### Computed longitudinal speed of sound, Poisson's ratio and shear modulus of crystals that contain aluminium

The table below lists the longitudinal speed of sound, Poisson's ratio and shear modulus of 9 crystals that contain aluminium, all calculated with PBE+D4 in VASP 6.6.1.

| crystal | longitudinal speed of sound (km/s) | Poisson's ratio | shear modulus (GPa) |
|---|---|---|---|
| Al5AuS8 (F-43m) | 6.1 | 0.3340 | 35.82 |
| AlIn3P4 (P-43m) | 5.2 | 0.2917 | 34.32 |
| AlInP2 (P-4m2) | 5.9 | 0.2868 | 38.37 |
| InAlSb2 (P-4m2) | 4.0 | 0.2858 | 24.30 |
| Al3InP4 (P-43m) | 6.7 | 0.2821 | 42.31 |
| AlAs (wurtzite) | 5.8 | 0.2755 | 38.87 |
| AlP (zinc blende) | 8.0 | 0.2743 | 47.43 |
| AlSb (zinc blende) | 4.7 | 0.2738 | 29.27 |
| GaAlSb2 (P-4m2) | 4.4 | 0.2650 | 30.00 |

There is no clear trend linking the Poisson's ratio to the longitudinal speed of sound in this set. In this set, GaAlSb2 has the lowest Poisson's ratio, at 0.2650, and Al5AuS8 the highest Poisson's ratio, at 0.3340. The Poisson's ratio of AlP and of AlSb is nearly identical, at 0.2743 and 0.2738, yet the longitudinal speed of sound is 8.0 km/s for AlP and 4.7 km/s for AlSb.